**Calculated shear modulus, elastic constant C12 and elastic constant C33 of crystals that contain lithium**

The following table summarises the shear modulus, elastic constant C12 and elastic constant C33 obtained so far for 19 crystals that contain lithium. Every value comes from a calculation with PET-OMat-S, run in UPET.

```
crystal,shear modulus (GPa),C12 (GPa),C33 (GPa)
LiNbO3 (R-3),31,92.9,109.49
Li2IrWO6 (R-3),86,67.9,248.65
Na2LiSn (P6_3/mmc),8,20.4,34.25
Li4MoO4 (I4/m),34,65.2,90.15
LiIn2AgTe4 (I-4),10,22.5,37.11
Li2Pt (P6/mmm),31,34.9,227.84
SrLi2Si2 (I4/mmm),30,29.0,59.17
Li6ZnAg (R-3m),7,17.8,48.31
Li2CrF6 (P4_2/mnm),23,44.3,98.19
Li2ZnAg4Pb (R-3m),15,41.9,94.46
Li2NbZnO4 (P-6m2),46,128.0,176.13
Na2LiCuTe2 (P-6m2),16,28.4,22.44
Li4InAgSn2 (R-3m),13,25.3,83.14
BaCaLi2Bi2 (P-3m1),23,12.0,50.19
Li3VO4 (I-42m),39,43.7,99.92
Li2VZnO4 (P-6m2),35,130.5,184.09
CaLi2 (P6_3/mmc),4,11.6,20.97
Li3AuCl4 (I4/mmm),10,42.3,29.39
LiCu2H6 (P321),34,36.1,132.47
```

The highest shear modulus in the table belongs to Li2IrWO6 (86 GPa), and the lowest to CaLi2 (4 GPa). In most cases, the crystals whose shear modulus is higher are also those whose elastic constant C33 is higher. Against this trend, Li3VO4 combines a higher shear modulus than Li2Pt (39 GPa versus 31 GPa) with an elastic constant C33 that is lower (99.92 GPa versus 227.84 GPa). The mean shear modulus of the 6 crystals that contain oxygen is 45 GPa. The crystals that remain have a mean shear modulus of 17 GPa.